# Calculated mean nearest-neighbour distance and density of crystals of three elements

Calculations with PBE in CP2K were carried out for 11 crystals of three elements, and the resulting mean nearest-neighbour distance and density are tabulated below. No calculation is needed for the mean atomic mass, which is determined by the formula of each crystal.

| crystal | structure | mean nearest-neighbour distance (Å) | density (g/cm³) | mean atomic mass (u) |
|---|---|---|---|---|
| SiP2O7 | P2_1/c | 1.558 | 3.4 | 20.2 |
| TaVO5 | Pmn2_1 | 1.786 | 5.6 | 44.6 |
| GeSnO4 | P-4m2 | 1.947 | 6.2 | 42.6 |
| GaInN2 | Cm | 2.031 | 6.3 | 53.1 |
| Ti4C3N | R-3m | 2.138 | 5.0 | 30.2 |
| LuRh3B2 | P6/mmm | 2.359 | 10.6 | 84.2 |
| Pd2SiGe | Pmn2_1 | 2.502 | 8.1 | 78.4 |
| Si2GeSn | P-4m2 | 2.505 | 4.1 | 61.9 |
| LaOF | half-Heusler | 2.508 | 5.9 | 58.0 |
| SrPbF4 | P4/mmm | 2.561 | 5.9 | 61.8 |
| Ba2SbI | P4/mmm | 3.517 | 4.7 | 130.8 |

As a rule, though not without exceptions, the mean nearest-neighbour distance is larger for those crystals whose mean atomic mass is higher. An exception to this is found in LuRh3B2 and LaOF. The mean atomic mass of LuRh3B2 is higher (84.2 u against 58.0 u), yet its mean nearest-neighbour distance is smaller, at 2.359 Å compared with 2.508 Å. Of the crystals listed, Ba2SbI has the largest mean nearest-neighbour distance (3.517 Å), while SiP2O7 has the smallest mean nearest-neighbour distance (1.558 Å).